Crystals of space group Imm2 and their band gap and effective hole mass

Listed here are 11 crystals of space group Imm2 together with their band gap and effective hole mass, each value having been calculated at the GLLB-SC level in GPAW. Before the calculations, the structures were relaxed with PBEsol.

```
crystal    band gap (eV)  hole mass (mₑ)
Mg4H5F3            8.259            1.64
ZnSiO3             4.640            1.09
ZrHfTi2O8          4.558            2.02
Al2InP3            2.682            0.38
YScGaN3            2.629            0.54
Al2InAs3           2.099            0.25
AlIn2AsP2          2.062            0.24
Cd3Se2S            1.666            0.28
ZnCdHgTe3          0.779            0.12
Si7Sn3             0.604            0.18
Ga5SbAs4           0.350            0.07
```

As a rule, those crystals whose band gap is larger also have an effective hole mass that is larger. Not every crystal fits. Mg4H5F3 has a larger band gap than ZrHfTi2O8 (8.259 eV against 4.558 eV), but a smaller effective hole mass (1.64 mₑ against 2.02 mₑ). The extremes of the effective hole mass in this set are ZrHfTi2O8, at 2.02 mₑ, and Ga5SbAs4, at 0.07 mₑ, the former being the largest and the latter the smallest.